For 8 crystals of four elements we computed the mean nearest-neighbour distance and maximum zone-centre phonon frequency without LO shift with PBEsol+D3(BJ) in VASP 6.6.1, and the results are collected in the table. We list the mean atomic mass as well, but it is fixed by the formula and not computed in these runs.

| crystal | mean atomic mass (u) | mean nearest-neighbour distance (Å) | max. phonon at Γ, no LO shift (cm⁻¹) |
|---|---|---|---|
| LaBi2ClO4 (P4/mmm) | 82 | 2.398 | 525.0 |
| ZnCdAsCl (R3m) | 72 | 2.451 | 258.4 |
| ZnCdAsBr (R3m) | 83 | 2.472 | 251.4 |
| GaInSbAs (Pmm2) | 95 | 2.553 | 230.3 |
| MgCdHgSe3 (P3m1) | 96 | 2.582 | 292.1 |
| In3AuP2Te2 (P-4m2) | 107 | 2.590 | 309.9 |
| In3AgP2Te2 (P-4m2) | 96 | 2.599 | 311.6 |
| MgCdHgTe3 (P3m1) | 120 | 2.766 | 263.9 |

In the maximum zone-centre phonon frequency without LO shift column the two ends are LaBi2ClO4 and GaInSbAs: LaBi2ClO4 has the highest maximum zone-centre phonon frequency without LO shift with 525.0 cm⁻¹, and GaInSbAs the lowest maximum zone-centre phonon frequency without LO shift with 230.3 cm⁻¹. The maximum zone-centre phonon frequency without LO shift does not follow the mean atomic mass in any clear way across these crystals. LaBi2ClO4 and ZnCdAsBr have almost the same mean atomic mass, 82 u and 83 u, but their maximum zone-centre phonon frequency without LO shift differs clearly, 525.0 cm⁻¹ against 251.4 cm⁻¹. Of the crystals in the table, 3 contain arsenic. Their mean maximum zone-centre phonon frequency without LO shift is 246.7 cm⁻¹, while the others have a mean of 340.5 cm⁻¹. A word of caution: whether each of these crystals can be made is not something these calculations show. Some exist only on paper.